# The Debye temperature, bulk modulus, volume per atom and longitudinal speed of sound of crystals that contain vanadium, as calculated

The table below gives the Debye temperature, bulk modulus, volume per atom and longitudinal speed of sound of 6 crystals that contain vanadium, as calculated with LDA in VASP.

```
crystal          elastic Debye temperature (K)  bulk modulus (GPa)  volume per atom (Å³)  longitudinal speed of sound (km/s)
VGaO4 (Cmcm)                             540.8              109.36                 11.15                               6.450
HfVSi2 (Pmmm)                            369.2              158.63                 14.46                               5.387
Ti2VB6 (R-3m)                           1212.7              288.44                  7.97                              11.494
VC (rock salt)                           999.2              346.17                  8.57                              10.398
VRu (CsCl type)                          433.1              292.63                 12.85                               6.481
VO2 (fluorite)                           773.7              308.51                  8.41                               9.282
```

Where the volume per atom is larger, the Debye temperature is mostly lower. Against this tendency, VC has a larger volume per atom than VO2 (8.57 Å³ against 8.41 Å³) and still a higher Debye temperature (999.2 K against 773.7 K). Of all crystals listed, HfVSi2 has the largest volume per atom, at 14.46 Å³, and Ti2VB6 the smallest, at 7.97 Å³.